### Computed band gap and lattice parameter a for crystals with the rock-salt structure

The table below gives calculated values of the band gap and lattice parameter a for 10 crystals with the rock-salt structure. All calculations used PBE+D3(BJ) as implemented in VASP.

```
crystal,band gap (eV),a (Å)
PbS,0.37,5.93
TlBr,2.31,6.78
PbTe,0.73,6.47
InP,0.00,5.47
BaS,2.12,6.39
FeO,0.00,4.28
ZrN,0.00,4.56
YSe,0.00,5.70
PbSe,0.31,6.13
NaI,3.79,6.36
```

No consistent direction is found for the band gap when one element is replaced by heavier ones of its group: PbS 0.37 eV, PbSe 0.31 eV, PbTe 0.73 eV. Across the table, band gap and lattice parameter a broadly rise together. Exceptions do occur. NaI has a larger band gap than PbTe (3.79 eV against 0.73 eV), yet its lattice parameter a is smaller (6.36 Å against 6.47 Å).